I used SevenNet 0.13.0 with SevenNet-l3i5+D3(BJ) to calculate the mean nearest-neighbour distance and surface energy of 9 films that contain copper, and the table lists the results.

```
crystal,crystal structure,film,mean nearest-neighbour distance (Å),surface energy (J/m²)
InCuSe2(110),I-42d,8.3 Å,2.42,0.6
CuInS2(110),I-42d,9.9 Å,2.31,0.7
Cs2NbCuSe4(100),Fddd,7.2 Å,2.69,0.8
LaCuSeO(100),P4/nmm,4.0 Å,2.36,0.9
InCuO2(11-20),P6_3/mmc,6.6 Å,1.90,1.0
AlCuNCl(11-20),P3m1,9.7 Å,1.97,1.1
AlInCu2O4(010),C2/m,7.5 Å,1.87,1.1
Cu2O(111),Pn-3m,9.8 Å,1.84,1.2
CuScO2(11-20),P6_3/mmc,8.0 Å,1.89,1.3
```

As a tendency, the mean nearest-neighbour distance and the surface energy run in opposite directions: the crystals whose mean nearest-neighbour distance is larger mostly have a surface energy that is lower. The tendency does not hold for Cs2NbCuSe4(100) and InCuSe2(110). The mean nearest-neighbour distance is 2.69 Å for Cs2NbCuSe4(100) and 2.42 Å for InCuSe2(110), so it is larger for Cs2NbCuSe4(100), whereas the surface energy of Cs2NbCuSe4(100) (0.8 J/m²) is higher than that of InCuSe2(110) (0.6 J/m²).

Taking the 5 crystals that contain oxygen as a group, I obtain a mean surface energy of 1.1 J/m², against 0.8 J/m² for all other entries. A similar mean nearest-neighbour distance need not mean a similar surface energy. InCuO2(11-20) and CuScO2(11-20) have mean nearest-neighbour distances of 1.90 Å and 1.89 Å, but surface energies of 1.0 J/m² and 1.3 J/m².